This section treats 15 crystals that contain hafnium. The table gives their Poisson's ratio and volume per atom, each computed with PET-OMat-S in UPET 0.3.1.

<table>
<tr><th>crystal</th><th>Poisson's ratio</th><th>volume per atom (Å³)</th></tr>
<tr><td>Hf4NbCrN6 (P-3m1)</td><td>0.28</td><td>11.0</td></tr>
<tr><td>HfTi2AlN (Cmcm)</td><td>0.22</td><td>14.9</td></tr>
<tr><td>Hf3As4 (I-43d)</td><td>0.32</td><td>19.3</td></tr>
<tr><td>HfCrWC3 (P3m1)</td><td>0.25</td><td>10.5</td></tr>
<tr><td>Hf2Ni8AsP3 (Amm2)</td><td>0.32</td><td>12.4</td></tr>
<tr><td>MgHf4ZnI2N6 (I4/mmm)</td><td>0.28</td><td>15.2</td></tr>
<tr><td>BaHfAs2 (R-3m)</td><td>0.26</td><td>27.0</td></tr>
<tr><td>Zr3HfO8 (Immm)</td><td>0.31</td><td>13.0</td></tr>
<tr><td>Hf2CoCuGe2 (R3m)</td><td>0.27</td><td>17.0</td></tr>
<tr><td>HfTiNbN3 (Imm2)</td><td>0.30</td><td>10.9</td></tr>
<tr><td>HfCo3C (Pm-3m)</td><td>0.37</td><td>11.2</td></tr>
<tr><td>HfMn6Ga6 (P6/mmm)</td><td>0.25</td><td>14.2</td></tr>
<tr><td>Zr2Hf2CN3 (R3m)</td><td>0.25</td><td>12.1</td></tr>
<tr><td>HfSiN2 (P4/mmm)</td><td>0.35</td><td>11.2</td></tr>
<tr><td>HfCrGa4 (Pmmm)</td><td>0.33</td><td>16.7</td></tr>
</table>

For the Poisson's ratio, HfCo3C marks the upper end of the table at 0.37, and HfTi2AlN marks the lower end at 0.22. Across the table, the volume per atom and the Poisson's ratio vary without a recognizable pattern.